The table below lists the net spin moment per atom and density of states near the Fermi level of 9 single layers that contain iodine, calculated with PBEsol in VASP.

```
crystal,net moment per atom (μB),DOS within 0.2 eV of the Fermi level (states/eV per atom)
CoI2,0.33,0.812
NiIF,0.58,0.436
CoPd5I2,0.48,1.213
CoICl,0.86,1.797
Ni2AsI,0.29,1.366
FeICl,1.33,0.904
CrCoS2I2,0.48,0.290
LaNdI4,0.70,1.073
Fe2AsI,1.21,0.705
```

The density of states near the Fermi level and the net spin moment per atom show no clear relation in this table. Of all entries, FeICl has the largest net spin moment per atom (1.33 μB) and Ni2AsI the smallest (0.29 μB).